In what follows, 13 crystals that contain titanium are compared by their formation energy and volume per atom, all calculated with PBEsol in SIESTA 5.4.2.

| crystal | structure | formation energy (eV/atom) | volume per atom (Å³) |
|---|---|---|---|
| Ti3AlN | Pm-3m | −1.14 | 13.7 |
| TiVAl2 | P4/mmm | −0.31 | 14.9 |
| ZrTiMoN3 | P3m1 | −1.62 | 10.3 |
| TiTaGe2 | Immm | −0.34 | 16.1 |
| ZrTiGe2 | Pmma | −0.60 | 17.3 |
| Ti2AlN3 | P6_3mc | −1.64 | 11.5 |
| TiPbS4 | Cmmm | −0.65 | 23.0 |
| LiTi2AlO6 | P4/mmm | −2.52 | 10.8 |
| TiAl4W | Fdd2 | 0.06 | 18.4 |
| LaTiPt2 | Heusler | −0.59 | 19.6 |
| Ti3WO8 | Cm | −2.97 | 11.3 |
| Ca2Ti2O5 | P4/mmm | −3.11 | 11.9 |
| Zr2Ti3N5 | I4/mmm | −2.11 | 10.5 |

In general, a larger volume per atom goes together with a higher formation energy, though not in every case. One exception is Ca2Ti2O5: its volume per atom is larger than that of ZrTiMoN3 (11.9 Å³ against 10.3 Å³), yet its formation energy, −3.11 eV/atom, is lower than that of ZrTiMoN3, −1.62 eV/atom. At the top of the range in formation energy stands TiAl4W with 0.06 eV/atom, while Ca2Ti2O5, with −3.11 eV/atom, sits at the bottom.